### Calculated effective electron mass and mean nearest-neighbour distance for crystals that contain nitrogen

This entry gives effective electron mass and mean nearest-neighbour distance for 11 crystals that contain nitrogen. The values come from optB88-vdW calculations in SIESTA 5.4.2.

\begin{tabular}{lrr}
\hline
crystal & electron mass (mₑ) & mean nearest-neighbour distance (Å) \\
\hline
LiH2N (P4\_2/ncm) & 0.508 & 1.318 \\
KH2N (P4\_2/ncm) & 0.403 & 1.494 \\
AlB2N3 (Fmm2) & 0.619 & 1.529 \\
Zn2AlPN4 (I-4) & 0.323 & 1.803 \\
Cd2SiGeN4 (I-4) & 0.183 & 1.920 \\
Al2GaInN4 (Pm) & 0.215 & 1.944 \\
Mg3Si2GeP3N3 (P31m) & 0.426 & 1.983 \\
Ga2InN3 (I-4m2) & 0.067 & 2.025 \\
YGaN2 (R-3m) & 0.177 & 2.285 \\
YScIn2N4 (Pmm2) & 0.189 & 2.324 \\
LiInNCl (R3m) & 0.165 & 2.326 \\
\hline
\end{tabular}

LiInNCl has the largest mean nearest-neighbour distance in the table, 2.326 Å. LiH2N has the smallest mean nearest-neighbour distance, 1.318 Å. There is a tendency here. Crystals with a larger mean nearest-neighbour distance usually have a smaller effective electron mass. Mg3Si2GeP3N3 goes against this: its mean nearest-neighbour distance is larger than that of Zn2AlPN4 (1.983 Å against 1.803 Å), yet its effective electron mass is larger (0.426 mₑ against 0.323 mₑ).